Table of outward shift of the neighbours, maximum shift of a host atom and defect formation energy for point defects in crystals that contain scandium

Each row is one of 17 point defects in crystals that contain scandium. The columns hold outward shift of the neighbours, maximum shift of a host atom and defect formation energy. The values come from PBE calculations run in VASP 6.6.1.

```
crystal        crystal structure                                                             defect  mean outward shift of neighbours (Å)  max. shift of a host atom (Å)  defect formation energy (eV)
ScAl2InN4                   P2/m                                Al-on-In antisite, cell of 32 atoms                                 -0.14                            0.2                        -3.046
Sc2Te2Se                   P-6m2                                Se-on-Te antisite, cell of 35 atoms                                 -0.13                            0.5                        -0.464
Y9Sc2InN12                  C2/m                   Sc-on-Y antisite (site 3 of 4), cell of 24 atoms                                 -0.06                            0.1                        -0.049
Ba6NaSc                    P-6m2                  Na-on-Ba antisite (site 1 of 2), cell of 24 atoms                                 -0.04                            0.2                         0.039
Sc2SeC                       R3m                                        C vacancy, cell of 27 atoms                                  0.21                            0.3                         0.523
Sc2AlGaN4                 P4/mmm                                Al-on-Sc antisite, cell of 32 atoms                                 -0.08                            0.1                         1.194
Sc5InN6                     Cmmm                          N vacancy (site 4 of 4), cell of 23 atoms                                  0.02                            0.2                         1.774
Sc2MnSe4                  spinel                                       Mn vacancy, cell of 27 atoms                                  0.01                            0.1                         1.823
ScBi2SbTe4Se2                  –  Te vacancy (next to 3 Bi, 2 Sb and 1 Sc), sheet, cell of 19 atoms                                 -0.09                            0.3                         1.901
Sc4AlN5                     C2/m                N vacancy (next to 1 Al and 5 Sc), cell of 29 atoms                                  0.08                            0.1                         3.160
ScAl2Ga3N6                    Cm                          N vacancy (site 1 of 6), cell of 35 atoms                                  0.02                            0.2                         4.330
Sc2AlInO6                     R3                          O vacancy (site 1 of 2), cell of 39 atoms                                 -0.02                            0.5                         4.493
YSc2Al2N5                   C2/m                                       Sc vacancy, cell of 29 atoms                                  0.14                            0.2                         8.376
Sc2AlN3                   I4/mmm                                       Sc vacancy, cell of 29 atoms                                  0.13                            0.4                         8.584
Sc2InN3                   I4/mmm                                       Sc vacancy, cell of 29 atoms                                  0.18                            0.2                         8.753
Sc4GaInN6                   C2/m                         Sc vacancy (site 2 of 2), cell of 23 atoms                                  0.11                            0.1                         8.957
ScAlCu2O4                   P2/m                                       Sc vacancy, cell of 31 atoms                                  0.16                            0.2                         9.606
```

The defect formation energy ranges from -3.046 eV for the Al-on-In antisite in ScAl2InN4 to 9.606 eV for the Sc vacancy in ScAlCu2O4. Where the defect formation energy is higher, the outward shift of the neighbours is usually larger too. The O vacancy in Sc2AlInO6 and the C vacancy in Sc2SeC are one exception to this. The defect formation energy of the O vacancy in Sc2AlInO6 is higher (4.493 eV against 0.523 eV). Its outward shift of the neighbours is smaller (-0.02 Å against 0.21 Å).

The defects carry no charge. Atoms added or removed are taken from or given to the pure elements.